**Table of density, volume per atom, lattice parameter c and formation energy for crystals of space group P-62m that contain iridium**

The table lists density, volume per atom, lattice parameter c and formation energy for 10 crystals of space group P-62m that contain iridium, calculated with r2SCAN in the unnamed code.

```
crystal      density (g/cm³)  volume per atom (Å³)  c (Å)  formation energy (eV/atom)
HfIrSi                14.118                15.635   3.95                       -1.13
ThGaIr                13.306                20.549   4.09                       -0.99
Zr3Al3PdIr2            8.964                17.402   3.47                       -0.97
Sc3Al3Ga2Ir            5.753                17.558   4.12                       -0.89
ScIrSb                10.479                18.959   4.27                       -0.84
Al2Ir                  9.440                14.435   2.97                       -0.83
ThZnIr                13.260                20.439   3.99                       -0.80
ThIrPb                14.835                23.560   4.13                       -0.74
LaCdIr                10.686                22.975   4.15                       -0.58
PdIrSi                12.782                14.149   3.74                       -0.55
```

Crystals with a larger lattice parameter c tend to have a larger volume per atom. Not every pair fits. Although the lattice parameter c of Sc3Al3Ga2Ir is larger than that of ThZnIr (4.12 Å, 3.99 Å), its volume per atom, 17.558 Å³, is smaller than the 20.439 Å³ of ThZnIr. Of all entries, ScIrSb reaches the largest lattice parameter c, 4.27 Å, while Al2Ir has the smallest lattice parameter c, 2.97 Å. Averaged over the 3 crystals that contain aluminium, the lattice parameter c is 3.52 Å, against 4.05 Å for the rest. Close in lattice parameter c (4.12 Å, 4.13 Å), Sc3Al3Ga2Ir and ThIrPb are clearly apart in volume per atom (17.558 Å³, 23.560 Å³).